Calculated volume per atom and density for crystals of space group Imm2

This entry lists 8 crystals of space group Imm2 together with their volume per atom and density, which I obtained from rev-vdW-DF2 calculations in VASP 6.6.1. I did not calculate the mean atomic mass. It comes from the chemical formula alone.

| crystal | volume per atom (Å³) | mean atomic mass (u) | density (g/cm³) |
|---|---|---|---|
| Nb3WTe8 | 26.31 | 123.61 | 7.80 |
| TaW3Se8 | 20.89 | 113.69 | 9.04 |
| Ge3Sn | 26.35 | 84.15 | 5.30 |
| SnS | 24.60 | 75.38 | 5.09 |
| Ge3SnSe2S2 | 22.83 | 69.83 | 5.08 |
| Al3B5Sb8 | 24.58 | 69.32 | 4.68 |
| Ge4SeS3 | 20.88 | 58.21 | 4.63 |
| Si3GeC2 | 13.24 | 30.15 | 3.78 |

Of all entries, Ge3Sn comes out with the largest volume per atom (26.35 Å³), while Si3GeC2 has the smallest (13.24 Å³). Crystals with a larger volume per atom mostly have a higher mean atomic mass as well, though not without exceptions. Compare SnS with TaW3Se8: the first has the larger volume per atom (24.60 Å³ against 20.89 Å³) and still the lower mean atomic mass (75.38 u against 113.69 u). Nb3WTe8 and Ge3Sn are almost equal in volume per atom, at 26.31 Å³ and 26.35 Å³. Their mean atomic masses, 123.61 u and 84.15 u, are not.